## Comparison of minimum direct gaps across crystals that contain selenium

The table below lists the minimum direct gaps of 10 crystals that contain selenium, as calculated with PBE0 in VASP. The geometries were taken from an earlier relaxation carried out with PBEsol. No calculation is needed for the mean atomic mass, which is determined by the formula of each crystal.

```
crystal,structure,mean atomic mass (u),minimum direct gap (eV)
MgCd2SeS2,P3m1,65,3.25
Zn2TeSe,P-4m2,84,2.64
Mg2Cd2TeSe3,R3m,80,2.48
GePb4Te4Se,R3m,149,1.31
Li2Se,antifluorite,31,5.17
Cs2GaInSe4,I-42m,96,3.58
Zn7Se6S,Imm2,69,3.18
BePbSeS,R3m,82,3.50
Ba3GeSe4,Pm-3m,100,2.42
OsSe2,Pnnm,116,1.83
```

Of the crystals listed, Li2Se has the largest minimum direct gap (5.17 eV), while GePb4Te4Se has the smallest minimum direct gap (1.31 eV). A tendency can be seen in the table: where the minimum direct gap is larger, the mean atomic mass is usually lower. The trend does not hold for Cs2GaInSe4 and Mg2Cd2TeSe3: although Cs2GaInSe4 has the larger minimum direct gap of the two (3.58 eV against 2.48 eV), its mean atomic mass of 96 u is higher than the 80 u of Mg2Cd2TeSe3. The table may be divided into the 3 crystals that contain tellurium and the others. The mean minimum direct gap is 2.14 eV in the first group and 3.28 eV in the second.